This table holds 16 crystals of three elements. Each row gives the minimum direct gap, mean nearest-neighbour distance and effective electron mass, calculated with r2SCAN+D3(BJ) in the unnamed plane-wave code.

| crystal | minimum direct gap (eV) | mean nearest-neighbour distance (Å) | electron mass (mₑ) |
|---|---|---|---|
| AlGa2Sb3 (P3m1) | 0.769 | 2.644 | 0.055 |
| GaIn4N5 (R-3m) | 0.817 | 2.266 | 0.106 |
| Zr3HfSe12 (Cm) | 0.886 | 2.535 | 0.419 |
| C8NCl4 (P-1) | 1.263 | 1.455 | 3.722 |
| Ga7As6P (R3) | 1.273 | 2.410 | 0.068 |
| Sn2SeS3 (P-3m1) | 1.643 | 2.597 | 0.459 |
| Sn3SeS5 (R3) | 1.704 | 2.581 | 0.415 |
| Sc4GaN5 (R-3m) | 1.719 | 2.206 | 0.340 |
| MgMn2O8 (P-3m1) | 1.911 | 1.629 | 3.088 |
| AuBS2 (I-42d) | 2.073 | 2.082 | 0.240 |
| H8SeC13 (P2/c) | 2.535 | 1.190 | 2.251 |
| GaTeCl (Pnnm) | 2.723 | 2.334 | 0.476 |
| Ba3MoO6 (C2/m) | 2.772 | 2.140 | 0.873 |
| H12C11S (P-1) | 2.832 | 1.167 | 3.673 |
| AlB3N4 (Imm2) | 3.360 | 1.494 | 0.713 |
| SnSiO4 (P-6m2) | 3.594 | 1.679 | 0.578 |

At the top of the mean nearest-neighbour distance scale stands AlGa2Sb3, with 2.644 Å. At the bottom stands H12C11S, with 1.167 Å. Crystals with a larger mean nearest-neighbour distance mostly have a smaller effective electron mass. An exception is Sn2SeS3 against GaIn4N5: Sn2SeS3 has the larger mean nearest-neighbour distance of the two (2.597 Å against 2.266 Å), yet its effective electron mass of 0.459 mₑ is larger than that of GaIn4N5 (0.106 mₑ).